# Computed values of Fermi velocity, transverse speed of sound, longitudinal speed of sound and Poisson's ratio for crystals that contain silver

Listed here are the Fermi velocity, transverse speed of sound, longitudinal speed of sound and Poisson's ratio of 8 crystals that contain silver, each value calculated with PBEsol in VASP.

```
crystal            mean Fermi velocity (×10⁵ m/s)  transverse speed of sound (km/s)  longitudinal speed of sound (km/s)  Poisson's ratio
Mg2Ag (I4/mmm)                               11.8                             2.449                                 4.5           0.2847
Ag3Au (P4/mmm)                               11.6                             1.640                                 3.7           0.3785
Al2CuAg (P2/m)                                8.8                             2.372                                 5.0           0.3557
NiAgSn2 (P-3m1)                               8.0                             2.075                                 4.1           0.3289
AgW3 (Immm)                                   4.1                             2.294                                 4.7           0.3465
Sc2AgAu (Heusler)                             4.1                             2.094                                 4.3           0.3399
Ag2O (CdI2 type)                              3.8                             1.753                                 4.2           0.3931
Ag2Mo (Immm)                                  3.0                             1.919                                 4.5           0.3904
```

Crystals with a higher longitudinal speed of sound mostly have a higher transverse speed of sound as well. One deviation concerns AgW3 and Mg2Ag: with 4.7 km/s against 4.5 km/s, AgW3 has the higher longitudinal speed of sound, yet its transverse speed of sound, 2.294 km/s, is lower than the 2.449 km/s of Mg2Ag.